### Formation energy and band gap of crystals that contain calcium

We calculated the formation energy and band gap of 13 crystals that contain calcium with PBEsol, using GPAW 26.7.0, and the results are collected in the table. The mean atomic mass in the table is taken from the formula rather than from the calculations.

```
crystal              formation energy (eV/atom)  band gap (eV)  mean atomic mass (u)
CaSn3Se2S2 (P4/mmm)                       -0.86          0.000                    77
BaCaSi4 (C222_1)                          -0.38          0.000                    48
Ca3Zn4As4 (Immm)                          -0.61          0.000                    62
CaLi2 (I4/mmm)                             0.01          0.000                    18
CaZn2 (P6/mmm)                            -0.24          0.000                    57
CaCdPb (P-62m)                            -0.44          0.000                   120
CaCuSnO4 (I4mm)                           -1.60          0.000                    41
CaAl2Ga2 (Imm2)                           -0.29          0.000                    47
BaSrCa2Sn2 (Pmn2_1)                       -0.71          0.235                    90
CaAsO3 (Fm-3m)                            -1.88          0.326                    33
BaCa2P2 (Cmc2_1)                          -1.11          0.727                    56
BaCaTi2O6 (I-42m)                         -3.16          1.992                    37
CaZr2SnO6 (P4/mmm)                        -2.80          2.670                    44
```

No crystal in the table exceeds CaLi2 in formation energy, which reaches 0.01 eV/atom there, and none falls below BaCaTi2O6, at -3.16 eV/atom. If we compare the band gap with the formation energy, the one generally rises as the other falls, though not in every case. The tendency does not always hold. For BaSrCa2Sn2 the band gap is 0.235 eV, for CaCuSnO4 it is 0.000 eV. The formation energy of BaSrCa2Sn2 is -0.71 eV/atom, which is higher than the -1.60 eV/atom of CaCuSnO4. If we separate out the 4 crystals that contain oxygen, their mean formation energy is -2.36 eV/atom, against -0.51 eV/atom for the rest.